For 9 crystals that contain titanium, the table lists volume per atom and longitudinal speed of sound. These are calculated values, obtained with PET-OMat-S+D3(BJ) in UPET.

<table>
<tr><th>crystal</th><th>structure</th><th>volume per atom (Å³)</th><th>longitudinal speed of sound (km/s)</th></tr>
<tr><td>Li2TiF6</td><td>P4_2/mnm</td><td>10.711</td><td>5.72</td></tr>
<tr><td>TiWO5</td><td>C2</td><td>11.400</td><td>6.00</td></tr>
<tr><td>Zr2TiZn3N6</td><td>P31m</td><td>11.718</td><td>6.73</td></tr>
<tr><td>Ti3VO8</td><td>Cm</td><td>12.003</td><td>8.24</td></tr>
<tr><td>Ti2NbVO8</td><td>Cm</td><td>12.672</td><td>7.83</td></tr>
<tr><td>Ti2NiPtSi2</td><td>Pmc2_1</td><td>13.560</td><td>6.30</td></tr>
<tr><td>TiPtSi</td><td>half-Heusler</td><td>16.517</td><td>5.45</td></tr>
<tr><td>TiCoBi</td><td>half-Heusler</td><td>17.612</td><td>4.74</td></tr>
<tr><td>TiO2</td><td>Fd-3m</td><td>24.619</td><td>7.98</td></tr>
</table>

Comparing longitudinal speed of sound with volume per atom across these crystals, I find no recognisable pattern. TiO2 has the largest volume per atom in the table, at 24.619 Å³, and Li2TiF6 the smallest, at 10.711 Å³.